**Current results on minimum direct gap, electron affinity and ionisation energy for sheets that contain selenium**

The table below lists the minimum direct gap, electron affinity and ionisation energy I have calculated so far for 12 sheets that contain selenium, using LDA in GPAW. The starting point was a set of structures relaxed earlier with r2SCAN+D3(BJ).

<table>
<tr><th>crystal</th><th>form</th><th>minimum direct gap (eV)</th><th>electron affinity (eV)</th><th>ionisation energy (eV)</th></tr>
<tr><td>AlSe</td><td>5 layers</td><td>1.986</td><td>3.88</td><td>5.038</td></tr>
<tr><td>MoTeSe</td><td>3 layers</td><td>1.117</td><td>4.17</td><td>5.123</td></tr>
<tr><td>GaSe</td><td>4 layers</td><td>1.082</td><td>4.37</td><td>5.430</td></tr>
<tr><td>Sb2TeSe2</td><td>single layer</td><td>1.061</td><td>4.75</td><td>5.477</td></tr>
<tr><td>WMoSe4</td><td>single layer</td><td>1.479</td><td>4.03</td><td>5.504</td></tr>
<tr><td>ZrHfSe4</td><td>2 layers</td><td>0.307</td><td>5.45</td><td>5.752</td></tr>
<tr><td>Zr2HfSe6</td><td>4 layers</td><td>1.078</td><td>5.45</td><td>5.789</td></tr>
<tr><td>GeSnSe4</td><td>single layer</td><td>0.413</td><td>5.57</td><td>5.820</td></tr>
<tr><td>Hf2Se3S</td><td>2 layers</td><td>0.551</td><td>5.39</td><td>5.863</td></tr>
<tr><td>Zr2Se3S</td><td>3 layers</td><td>0.356</td><td>5.57</td><td>5.878</td></tr>
<tr><td>ZrHfSe2S2</td><td>single layer</td><td>0.591</td><td>5.43</td><td>5.987</td></tr>
<tr><td>Sn3Se4S2</td><td>2 layers</td><td>0.701</td><td>5.56</td><td>6.263</td></tr>
</table>

I find the largest minimum direct gap for AlSe, at 1.986 eV, and the smallest minimum direct gap for ZrHfSe4, at 0.307 eV. I see a general tendency for a larger electron affinity to go with a smaller minimum direct gap. The trend does not hold for Zr2HfSe6 and Hf2Se3S. Although the electron affinity of Zr2HfSe6 is larger (5.45 eV compared with 5.39 eV), its minimum direct gap of 1.078 eV is larger than the 0.551 eV of Hf2Se3S. I split the table: the mean minimum direct gap is 0.550 eV for the 4 crystals that contain sulfur and 1.065 eV for the remaining ones.